We calculated the maximum zone-centre phonon frequency without LO shift, mean nearest-neighbour distance and Young's modulus of 15 crystals that contain tungsten with PET-OMat-S+D3(BJ), using UPET, and the results are collected in the following table.

```
crystal,"max. phonon at Γ, no LO shift (cm⁻¹)",mean nearest-neighbour distance (Å),Young's modulus (GPa)
WMoTe4 (P-6m2),286.82,2.7186,84.50
W3MoTe4Se4 (Pmm2),310.79,2.5964,80.99
WMoTe2Se2 (Pm),312.10,2.5932,75.11
WMoTeSe3 (Pmn2_1),321.97,2.5622,87.39
W4TeSe7 (Cm),300.81,2.5512,86.59
WSe2 (P6_3/mmc),305.17,2.5354,90.75
WMoSe3S (P2_1/m),409.08,2.4653,85.47
W2TeS3 (Imm2),418.51,2.4595,86.41
WMoSe2S2 (Pm),428.39,2.4434,93.20
WMo3Se2S6 (Cm),447.13,2.4198,88.80
W2Mo2SeS7 (Cm),458.21,2.4121,92.84
WMoO4 (Cm),663.02,2.0461,146.58
TiWBi2O8 (C2),778.57,1.9631,152.88
GaCuW2O8 (P2),825.81,1.9177,183.14
Li2TiWO6 (R3),883.09,1.8995,198.10
```

Among the crystals considered, Li2TiWO6 has the highest Young's modulus (198.10 GPa) and WMoTe2Se2 the lowest (75.11 GPa). The data indicate an inverse tendency: where the Young's modulus is higher, the mean nearest-neighbour distance is mostly smaller. Not all crystals follow this pattern. The Young's modulus is higher for WMoTeSe3 (87.39 GPa) than for WMoSe3S (85.47 GPa), whereas the mean nearest-neighbour distance of WMoTeSe3 (2.5622 Å) is larger than that of WMoSe3S (2.4653 Å). The mean Young's modulus is 170.18 GPa for the 4 crystals that contain oxygen and 86.55 GPa for the rest of the set.